The table below lists the ionisation energy, band gap and electron affinity of 9 films with (110) faces, all calculated with rSCAN in VASP 6.6.1. The structures entering these calculations come from an earlier relaxation with r2SCAN.

```
crystal         crystal structure             film  ionisation energy (eV)  band gap (eV)  electron affinity (eV)
Mg2Ge(110)           antifluorite           11.2 Å                     4.1           0.41                     3.7
Al4CO4(110)                Cmc2_1            9.6 Å                     4.2           0.28                     3.9
Ba2S3(110)                 I4_1md            8.3 Å                     4.6           2.42                     2.2
Si(110)                      Ia-3  7.0 Å, H-capped                     4.9           1.35                     3.6
CdO(110)              zinc blende            5.4 Å                     5.7           1.01                     4.7
MgSe(110)             zinc blende            6.3 Å                     6.2           3.08                     3.1
BeSe(110)             zinc blende           20.1 Å                     6.2           2.79                     3.5
Rb2NaCoF6(110)              Fm-3m            6.1 Å                     6.3           0.97                     5.4
ZrSnS4(110)                  Imma            7.7 Å                     6.5           1.15                     5.3
```

Crystals with a larger electron affinity tend to have a smaller band gap. Contrary to this tendency, ZrSnS4(110) has a larger electron affinity than Mg2Ge(110) (5.3 eV against 3.7 eV), while its band gap is larger (1.15 eV against 0.41 eV). As for the band gap, the two ends of the range are marked by MgSe(110) with 3.08 eV and by Al4CO4(110) with 0.28 eV.